The following table contains the calculated maximum zone-centre phonon frequency without LO shift, formation energy and shear modulus for 19 crystals of four elements. All values were obtained with PET-OMAD-S in UPET.

| crystal | structure | max. phonon at Γ, no LO shift (cm⁻¹) | formation energy (eV/atom) | shear modulus (GPa) |
|---|---|---|---|---|
| Ag3Pb3AsP2 | P-6 | 202.4 | 0.08 | 20.05 |
| Ta3ZnMo3Ge | R3 | 252.3 | −0.14 | 93.13 |
| Hg4PbSe2S3 | I4mm | 274.7 | −0.14 | 21.59 |
| Ga5As2PN2 | R3m | 604.9 | −0.17 | 40.15 |
| Bi2Sb2Te5Se | Cm | 153.4 | −0.19 | 16.24 |
| Nb2W2Si3Ge | Pmm2 | 433.0 | −0.24 | 72.15 |
| Al3Ga2Sb2As3 | Cm | 342.5 | −0.24 | 31.74 |
| Ta2WMo2C5 | P3m1 | 718.2 | −0.26 | 186.03 |
| Zn2HgTe2Se | P3m1 | 213.6 | −0.35 | 19.25 |
| SnPb6Te6Se | R3m | 132.7 | −0.38 | 20.75 |
| Al3AsPN | P3m1 | 658.5 | −0.50 | 36.09 |
| TiNbSi2Ge2 | F222 | 368.4 | −0.56 | 104.70 |
| AlCdPS | R3m | 420.3 | −0.62 | 29.60 |
| TaWMo3N5 | P3m1 | 545.3 | −0.65 | 135.22 |
| Li6InAuS4 | R-3 | 420.4 | −0.86 | 5.60 |
| Mg3Zn3Se5S | P3m1 | 333.7 | −0.94 | 17.89 |
| Hf2TaC2N | P3m1 | 644.5 | −1.21 | 166.04 |
| Y2ScAlN4 | R3m | 646.5 | −1.66 | 114.45 |
| Hf3TiNb2N6 | C2/m | 607.8 | −1.69 | 147.17 |

With 186.03 GPa, Ta2WMo2C5 showed the highest shear modulus of all entries. At the other end, the shear modulus of Li6InAuS4 was 5.60 GPa. On the whole, the maximum zone-centre phonon frequency without LO shift and the shear modulus rose together: crystals whose maximum zone-centre phonon frequency without LO shift was higher mostly also had a higher shear modulus. The trend was broken by Li6InAuS4 and Ta3ZnMo3Ge: although the maximum zone-centre phonon frequency without LO shift was higher for Li6InAuS4 (420.4 cm⁻¹) than for Ta3ZnMo3Ge (252.3 cm⁻¹), the shear modulus of Li6InAuS4 was lower, at 5.60 GPa against 93.13 GPa.